The table below lists the mean nearest-neighbour distance and band gap of 12 crystals of space group R-3m. All values were calculated with rVV10 in Quantum ESPRESSO.

```
crystal      mean nearest-neighbour distance (Å)  band gap (eV)
Al4Ni3Cu                                  2.5059            0.0
Zr2HC                                     2.3290            0.0
Hf2HC                                     2.2999            0.0
Y4Te3                                     3.0903            0.0
PbAs2Te2Se2                               2.9054            0.2
InP                                       2.4237            0.3
Bi2TeSe2                                  3.0036            0.4
GaP                                       2.3231            0.8
AlP                                       2.3325            0.8
BP                                        1.8792            0.9
Ge3SnI8                                   3.0700            1.7
LiLaBr4                                   3.0085            1.8
```

In this table, the mean nearest-neighbour distance and the band gap show no clear relation to each other. Of the crystals in the table, Y4Te3 has the largest mean nearest-neighbour distance, at 3.0903 Å, and BP has the smallest, at 1.8792 Å.